The density and volume per atom in this table belong to 9 crystals of two elements and result from calculations with PBE in the unnamed plane-wave code. Unlike the other columns, the mean atomic mass comes from the chemical formula, not from a calculation.

| crystal | structure | mean atomic mass (u) | density (g/cm³) | volume per atom (Å³) |
|---|---|---|---|---|
| Bi4Te3 | P-43m | 174.1 | 7.356 | 39.3 |
| ZnTl2 | I4mm | 158.0 | 9.114 | 28.8 |
| CdS5 | I4/m | 45.5 | 3.142 | 24.0 |
| SnAs3 | Cu3Au type | 85.9 | 6.635 | 21.5 |
| Si7Ge | P-43m | 33.7 | 2.686 | 20.8 |
| BaF2 | fluorite | 58.4 | 4.778 | 20.3 |
| Fe2I | P6/mmm | 79.5 | 7.169 | 18.4 |
| Si6Ge | C2/m | 34.4 | 3.477 | 16.4 |
| MnH4 | Fm-3m | 11.8 | 2.975 | 6.6 |

- The volume per atom ranges from 6.6 Å³ for MnH4 up to 39.3 Å³ for Bi4Te3.
- You can see a tendency for the mean atomic mass to be higher where the volume per atom is larger.
- CdS5 does not fit this tendency: its volume per atom is larger than that of Fe2I (24.0 Å³ against 18.4 Å³), yet its mean atomic mass is lower, 45.5 u against 79.5 u.

Volumes from PBE tend to come out a little too large, which makes the densities a little too low.